What follows are 11 films that contain tungsten with their surface energy and mean nearest-neighbour distance. Every value comes from our own PET-OMAD-S calculations in UPET.

```
crystal       crystal structure    film  surface energy (J/m²)  mean nearest-neighbour distance (Å)
TaWMo3(010)                  Cm   4.5 Å                  2.982                                 2.54
TaW3(0001)                 R-3m   3.7 Å                  3.470                                 2.51
HfWO4(010)                 Cmmm  13.9 Å                  1.034                                 1.99
WMo2(001)                I4/mmm   4.7 Å                  3.620                                 2.63
CaWO4(001)               I4_1/a  11.5 Å                  0.486                                 1.89
HfWN2(11-20)              P-6m2   5.8 Å                  2.403                                 2.08
Ti2W3(100)                 C2/m  19.3 Å                  3.319                                 2.64
W3Mo2(100)                 C2/m  19.2 Å                  3.614                                 2.66
WAs(110)                 I4_1md   5.9 Å                  1.418                                 2.52
RuWO4(100)                 Cmmm   6.8 Å                  1.249                                 1.89
WMo4(010)                  Fmmm   6.6 Å                  3.166                                 2.66
```

If you sort by surface energy, you will see the mean nearest-neighbour distance climb along with it for most of the crystals, though not for every one. For WMo2(001) and WMo4(010) the rule breaks down. The surface energy is 3.620 J/m² for WMo2(001) and 3.166 J/m² for WMo4(010), while the mean nearest-neighbour distance is 2.63 Å for WMo2(001) and 2.66 Å for WMo4(010), so the mean nearest-neighbour distance of WMo2(001) is smaller. A further exception comes from comparing TaW3(0001) with TaWMo3(010). For surface energy, TaW3(0001) reaches 3.470 J/m² and TaWMo3(010) reaches 2.982 J/m², so the surface energy of TaW3(0001) is higher. Even so, the mean nearest-neighbour distance of TaW3(0001) (2.51 Å) is smaller than that of TaWMo3(010) (2.54 Å).